# Point defects in crystals that contain tellurium: outward shift of the neighbours and maximum gap near the Fermi level

Each row gives outward shift of the neighbours and maximum gap near the Fermi level for one of 10 point defects in crystals that contain tellurium. The values come from PBE calculations in GPAW.

```
crystal      crystal structure                                                       defect  mean outward shift of neighbours (Å)  max. gap near the Fermi level (eV)
Ge7Te4SeS2                  Cm                   Te vacancy (site 4 of 4), cell of 41 atoms                                 -0.19                               0.344
AlGaAg2Te4                 I-4                                 Al vacancy, cell of 31 atoms                                 -0.16                               0.645
GaGeTe                       –                   Te-on-Ge antisite, sheet, cell of 24 atoms                                  0.30                               0.474
Ge2SnTe2Se                P3m1                   Ge vacancy (6-fold site), cell of 23 atoms                                  0.03                               0.604
MgCd3Te4                  P3m1                          Cd-on-Mg antisite, cell of 32 atoms                                  0.03                               0.888
Cs2Na2TeS                 P4mm                           Te-on-S antisite, cell of 24 atoms                                  0.16                               2.113
BiSb3Te4Se2                  –  Se vacancy (next to 2 Bi and 4 Sb), sheet, cell of 19 atoms                                 -0.11                               0.325
Al2CdTe4                   I-4                   Al vacancy (site 1 of 2), cell of 34 atoms                                 -0.50                               0.366
Ge2Sn4Te5Se               P3m1                   Sn vacancy (site 4 of 4), cell of 35 atoms                                  0.04                               0.401
Cd4TeSe2S                   Pm            Te-on-Se antisite (site 1 of 2), cell of 32 atoms                                  0.13                               0.274
```

The largest maximum gap near the Fermi level is found for the Te-on-S antisite in Cs2Na2TeS, with 2.113 eV. The smallest is found for the Te-on-Se antisite in Cd4TeSe2S, with 0.274 eV. We find no clear trend of the outward shift of the neighbours with the maximum gap near the Fermi level in this set. Splitting the table, the 5 crystals that contain selenium average 0.390 eV in maximum gap near the Fermi level. The others average 0.897 eV.